We calculate the effective hole mass and band gap of 14 crystals of three elements with r2SCAN, running GPAW, and collect the results in this table. The crystal structures come from an earlier relaxation with PBE. Unlike the other columns, the mean atomic mass follows from the formula rather than from the calculations.

```
crystal           hole mass (mₑ)  band gap (eV)  mean atomic mass (u)
YAlO3 (R-3c)               0.964           5.66                  32.8
CsK3Br4 (Im-3m)            1.469           4.53                  71.2
LiTlF4 (R-3m)              4.292           2.99                  47.9
Hf3GeO8 (Cmmm)             2.026           2.92                  61.3
AlGa5N6 (Cm)               0.477           2.61                  38.3
ScInN2 (R-3m)              0.430           2.29                  46.9
Al3As2P (P3m1)             0.294           1.76                  43.6
In2CdS4 (spinel)           0.991           1.58                  67.2
In2SeS (Pmn2_1)            0.679           1.54                  85.2
Ga5InP6 (Cm)               0.273           1.45                  54.1
LiAsSe2 (Cc)               0.586           0.81                  60.0
B2PN (P3m1)                0.309           0.64                  16.7
RuAsP (Pmn2_1)             0.320           0.60                  69.0
B2PN (R3m)                 0.286           0.51                  16.7
```

The effective hole mass ranges from 0.273 mₑ for Ga5InP6 to 4.292 mₑ for LiTlF4. In most cases, a crystal whose effective hole mass is larger also has a larger band gap. Compare LiAsSe2 with Al3As2P: LiAsSe2 has a larger effective hole mass (0.586 mₑ against 0.294 mₑ), and still its band gap is smaller (0.81 eV against 1.76 eV). The mean effective hole mass is 0.296 mₑ among the 5 crystals that contain phosphorus and 1.324 mₑ among the others.